### Effective hole mass and ionisation energy computed for single layers that contain fluorine

For 10 single layers that contain fluorine, the table reports the effective hole mass and ionisation energy, computed at the PBEsol level in GPAW.

```
crystal   hole mass (mₑ)  ionisation energy (eV)
CdF2                 1.7                     8.7
InF                  0.7                     4.8
SrBiS2F              0.1                     5.1
Zr3Cl4F2             0.5                     4.1
CsF                  1.3                     5.2
PbBrF                0.9                     7.0
SrBiSe2F             0.1                     5.2
ZnCdF4               3.1                     8.8
PbClF                0.9                     7.2
SrBiO2F              0.4                     4.8
```

Although their ionisation energy is almost equal, 8.7 eV for CdF2 and 8.8 eV for ZnCdF4, the effective hole mass differs markedly: 1.7 mₑ against 3.1 mₑ. The ionisation energy and the effective hole mass broadly increase together: where the ionisation energy is higher, the effective hole mass is usually larger. SrBiSe2F and InF run against the tendency: with an ionisation energy of 5.2 eV against 4.8 eV, SrBiSe2F has the higher ionisation energy, whereas its effective hole mass, 0.1 mₑ against 0.7 mₑ, is smaller. A further exception concerns SrBiS2F and Zr3Cl4F2. SrBiS2F has the higher ionisation energy (5.1 eV against 4.1 eV), yet its effective hole mass is smaller (0.1 mₑ against 0.5 mₑ). Averaged over the 3 crystals that contain strontium, the effective hole mass is 0.2 mₑ, while the remaining crystals average 1.3 mₑ.